Calculated work function and surface energy of films with (100) faces

The table below lists the work function and surface energy of 10 films with (100) faces, all calculated with r2SCAN+rVV10 in the unnamed plane-wave code.

```
crystal        crystal structure    film  work function (eV)  surface energy (J/m²)
NiSi(100)                   Pmmn  17.7 Å                 4.9                    1.9
NiPdSi2(100)              Pmn2_1  10.1 Å                 4.8                    1.9
TaWMo(100)                  I4mm   6.4 Å                 4.4                    4.1
YRh2Ge2(100)              I4/mmm   8.2 Å                 4.3                    2.0
Hf2TaSi2(100)             P4/mbm  13.6 Å                 4.1                    3.1
Ti2In5(100)               P4/mbm  14.9 Å                 3.9                    1.4
Nb2Ni(100)                I4/mcm  12.3 Å                 3.7                    3.0
Ti2BC(100)                P2_1/m   4.4 Å                 3.3                    2.0
TiSi(100)                   Pnma  13.1 Å                 3.0                    2.7
La2Ni2Sn(100)             P4/mbm   3.7 Å                 2.4                    1.2
```

For these crystals, the work function and the surface energy appear to be unrelated.